## Crystals that contain titanium: minimum direct gaps

For 13 crystals that contain titanium, the minimum direct gaps below were calculated with PBEsol in FLEUR. Before these calculations, the crystal structures were relaxed with r2SCAN. Unlike the other columns, the mean atomic mass comes from the formula, not from the calculations.

| crystal | minimum direct gap (eV) | mean atomic mass (u) |
|---|---|---|
| TiC (zinc blende) | 0.39 | 29.94 |
| KBaTiNbO6 (F-43m) | 1.61 | 41.32 |
| Sr2TiSnO6 (I4/m) | 3.08 | 43.78 |
| TiZnF6 (R-3) | 4.30 | 28.40 |
| Ba2TiSnO6 (Fm-3m) | 2.95 | 53.72 |
| TiGeO4 (I-4m2) | 2.63 | 30.75 |
| BaTiAl2O6 (P4/mmm) | 0.90 | 33.52 |
| ZrTiGe2O8 (Immm) | 1.38 | 34.36 |
| BaTiO3 (R3m) | 2.63 | 46.64 |
| Sr2HfTiO6 (Fm-3m) | 2.50 | 49.76 |
| ZrTi3O8 (P-4m2) | 2.21 | 30.23 |
| TiGaAu (half-Heusler) | 0.90 | 104.85 |
| Ti4NiPt3Ge4 (R3m) | 1.20 | 93.83 |

Here the mean atomic mass does not follow the minimum direct gap in any clear pattern. TiZnF6 has the largest minimum direct gap in the table, 4.30 eV. TiC has the smallest minimum direct gap, 0.39 eV.